Table of effective hole mass, formation energy and effective electron mass for crystals that contain gallium

The table below holds effective hole mass, formation energy and effective electron mass for 8 crystals that contain gallium. All values were calculated with PBEsol using ABINIT.

```
crystal           hole mass (mₑ)  formation energy (eV/atom)  electron mass (mₑ)
Ga2In2AsP3 (Pm)            0.139                     -0.2636                 0.1
GaInP2 (P3m1)              0.188                     -0.2608                 0.1
Ga5InN6 (P3m1)             0.521                     -0.4819                 0.1
GaInO3 (R-3)               1.715                     -1.7470                 0.2
MgZnGaCuS4 (I-4)           0.546                     -0.8562                 0.2
ScGaO3 (R3m)               0.662                     -2.5265                 0.3
Al3GaO6 (Cm)               0.763                     -2.6852                 0.3
YScGaN3 (Imm2)             0.563                     -1.2776                 0.3
```

GaInP2 has the highest formation energy in the table, -0.2608 eV/atom. Al3GaO6 has the lowest, -2.6852 eV/atom. Where the formation energy is higher, the effective hole mass is mostly smaller. Counterexample: formation energy of GaInP2 is higher than that of Ga2In2AsP3 (-0.2608 eV/atom, -0.2636 eV/atom), yet the effective hole mass of GaInP2 is larger (0.188 mₑ, 0.139 mₑ). Mean formation energy: -2.3196 eV/atom for the 3 crystals that contain oxygen, -0.6280 eV/atom for the others.